Mean nearest-neighbour distance and maximum atomic spin moment for a set of films with (10-10) faces

Table contents: mean nearest-neighbour distance and maximum atomic spin moment of 12 films with (10-10) faces, from PBEsol calculations performed with GPAW.

```
crystal,crystal structure,film,mean nearest-neighbour distance (Å),max. spin moment of an atom (μB)
CoCu(10-10),NiAs type,8.5 Å,2.41,1.7
VPtSi(10-10),P6_3/mmc,14.6 Å,2.40,0.0
MnSb(10-10),–,"10 Å, Sb at the surface",2.66,3.1
FeGe(10-10),P6/mmm,11.3 Å,2.41,1.7
FePd(10-10),NiAs type,9.2 Å,2.56,3.0
FeCo(10-10),R-3m,3.6 Å,2.39,2.7
Mn3CrTe4(10-10),P-3m1,10.7 Å,2.73,3.7
CoSn(10-10),P6/mmm,6.0 Å,2.51,0.7
CoPd(10-10),NiAs type,4.6 Å,2.45,2.0
CrFeTe2(10-10),P-3m1,13.9 Å,2.58,2.9
MnBi(10-10),NiAs type,7.3 Å,2.74,3.4
Ga2Fe5Ge3(10-10),–,"7 Å, Ga at the surface",2.37,2.1
```

A larger mean nearest-neighbour distance is mostly accompanied by a larger maximum atomic spin moment. CoSn(10-10) deviates from this trend: its mean nearest-neighbour distance (2.51 Å) exceeds that of FeCo(10-10) (2.39 Å), yet its maximum atomic spin moment (0.7 μB) is smaller than that of FeCo(10-10) (2.7 μB). Crystals that contain manganese (3 in total) show a mean maximum atomic spin moment of 3.4 μB, compared with 1.9 μB for the others.